The table below lists the density of states near the Fermi level and c-axis Drude plasma energy of 7 crystals of space group R3m, all calculated with r2SCAN in VASP.

| crystal | DOS within 0.2 eV of the Fermi level (states/eV per atom) | c-axis Drude plasma energy (eV) |
|---|---|---|
| In2SbN | 0.28 | 2.3 |
| MoGeC2 | 0.35 | 1.7 |
| TiWMoC2 | 0.66 | 4.3 |
| TiNbC | 0.70 | 4.9 |
| ZrNbC | 0.63 | 5.0 |
| WSiC2 | 0.38 | 2.7 |
| VMoC2 | 0.66 | 4.7 |

There is a tendency for a higher c-axis Drude plasma energy to go with a higher density of states near the Fermi level. It is a tendency, not a strict rule. Compare ZrNbC with TiWMoC2: the c-axis Drude plasma energy is 5.0 eV for ZrNbC and 4.3 eV for TiWMoC2, so ZrNbC has the higher c-axis Drude plasma energy. Even so, its density of states near the Fermi level of 0.63 states/eV per atom is lower than the 0.66 states/eV per atom of TiWMoC2. Of the crystals in the table, TiNbC has the highest density of states near the Fermi level (0.70 states/eV per atom) and In2SbN the lowest density of states near the Fermi level (0.28 states/eV per atom).